# Computed electron affinity and ionisation energy for a set of films that contain indium

The table below lists the electron affinity and ionisation energy of 13 films that contain indium, all calculated with LDA in CP2K. All structures entering these calculations had previously been relaxed with PBE.

| crystal | crystal structure | film | electron affinity (eV) | ionisation energy (eV) |
|---|---|---|---|---|
| In2O3(0001) | R-3c | 7.4 Å | 5.67 | 7.1 |
| InCuO2(11-20) | R-3m | 10.1 Å | 4.98 | 5.1 |
| InAgS2(11-20) | R-3m | 5.7 Å | 4.88 | 4.9 |
| In5AsP4(100) | I-4m2 | 6.4 Å | 4.74 | 5.3 |
| Al3Ga2InSb6(100) | C2 | 6.7 Å | 4.73 | 5.1 |
| Ga2In3As5(100) | I-4m2 | 6.4 Å | 4.64 | 5.0 |
| In5As4N(11-20) | R3m | 6.3 Å | 4.61 | 5.0 |
| GaInAs2(11-20) | P3m1 | 6.3 Å | 4.50 | 5.3 |
| AlIn2Cu3O6(010) | C2/m | 4.8 Å | 4.50 | 4.7 |
| GaIn4Bi3As2(100) | I-4m2 | 4.6 Å | 4.41 | 4.5 |
| InSb(110) | zinc blende | 11.7 Å | 4.26 | 4.7 |
| GaIn3Sb4(010) | Cm | 9.3 Å | 4.14 | 4.7 |
| Na2InCuP2(001) | P-4m2 | 7.1 Å | 2.46 | 2.5 |

On the whole, the ionisation energy follows the electron affinity, with crystals of larger electron affinity mostly showing a higher ionisation energy. Comparing InAgS2(11-20) with GaInAs2(11-20) shows a departure from the tendency: InAgS2(11-20) has the larger electron affinity (4.88 eV versus 4.50 eV) but the lower ionisation energy (4.9 eV versus 5.3 eV). The two ends of the range in ionisation energy are marked by In2O3(0001), with 7.1 eV, and by Na2InCuP2(001), with 2.5 eV.